## Values of elastic constant C44, shear modulus, bulk modulus and minimum direct gap obtained for crystals of space group P3m1

The table below lists the elastic constant C44, shear modulus, bulk modulus and minimum direct gap of 13 crystals of space group P3m1, as calculated with LDA in Quantum ESPRESSO 7.5.

| crystal | C44 (GPa) | shear modulus (GPa) | bulk modulus (GPa) | minimum direct gap (eV) |
|---|---|---|---|---|
| MgCd2Te2Se | 13 | 15 | 46.03 | 0.763 |
| Al4Sb3As | 25 | 31 | 59.89 | 0.284 |
| Zn2TeSe | 22 | 27 | 62.52 | 0.411 |
| Al4AsP3 | 36 | 44 | 86.15 | 1.935 |
| Ga2BP3 | 62 | 68 | 106.15 | 0.961 |
| B6Sb5P | 86 | 95 | 117.08 | 0.691 |
| Al2GaInN4 | 77 | 95 | 185.31 | 1.343 |
| YScInN3 | 94 | 111 | 197.70 | 1.932 |
| YScGaN3 | 85 | 88 | 206.36 | 1.657 |
| YScAlN3 | 133 | 130 | 215.37 | 1.331 |
| Y2Al3GaN6 | 108 | 113 | 219.82 | 1.142 |
| Al3GaIn2N6 | 135 | 151 | 234.74 | 2.170 |
| Sc2Al3GaN6 | 144 | 167 | 247.77 | 1.785 |

The table showed a tendency for the elastic constant C44 to be higher in crystals where the shear modulus was higher. Compared with YScGaN3, Al2GaInN4 had a higher shear modulus, 95 GPa against 88 GPa, and yet a lower elastic constant C44, 77 GPa against 85 GPa, contrary to the tendency. Along the series YScAlN3 133 GPa, YScGaN3 85 GPa, YScInN3 94 GPa, steps down the group did not all move the elastic constant C44 in the same direction.